**A table of crystals of space group P2_1 that contain germanium with their volume per atom, Poisson's ratio, longitudinal speed of sound and Debye temperature**

We list below the volume per atom, Poisson's ratio, longitudinal speed of sound and Debye temperature of 12 crystals of space group P2_1 that contain germanium. None of these numbers is measured: all come from PET-OMat-S calculations run in UPET 0.3.1.

```
crystal     volume per atom (Å³)  Poisson's ratio  longitudinal speed of sound (km/s)  elastic Debye temperature (K)
Fe2SiGe                    11.78           0.2454                                6.54                            551
Mn2SiGe                    12.55           0.1602                                5.85                            524
NiRuSiGe                   13.03           0.3165                                5.75                            422
CoMoGe2                    14.35           0.3117                                5.35                            383
NiRuGe2                    13.76           0.3238                                5.05                            359
Re2SiGe                    14.51           0.3195                                4.96                            349
Pd4Si3Ge                   15.45           0.3460                                5.04                            328
CoIrSiGe                   13.30           0.3201                                4.39                            318
FePtSiGe                   13.83           0.3341                                4.34                            301
Pt4Si3Ge                   15.75           0.3386                                4.30                            283
PdPtSiGe                   16.51           0.3143                                3.84                            261
Pd4Ge2SnPb                 18.75           0.3551                                3.84                            229
```

Crystals with a higher Debye temperature mostly have a lower Poisson's ratio. One exception: NiRuGe2 has a higher Debye temperature than PdPtSiGe (359 K against 261 K), while its Poisson's ratio is higher (0.3238 against 0.3143). Of all the crystals in the table, Pd4Ge2SnPb has the highest Poisson's ratio, 0.3551, and Mn2SiGe the lowest, 0.1602.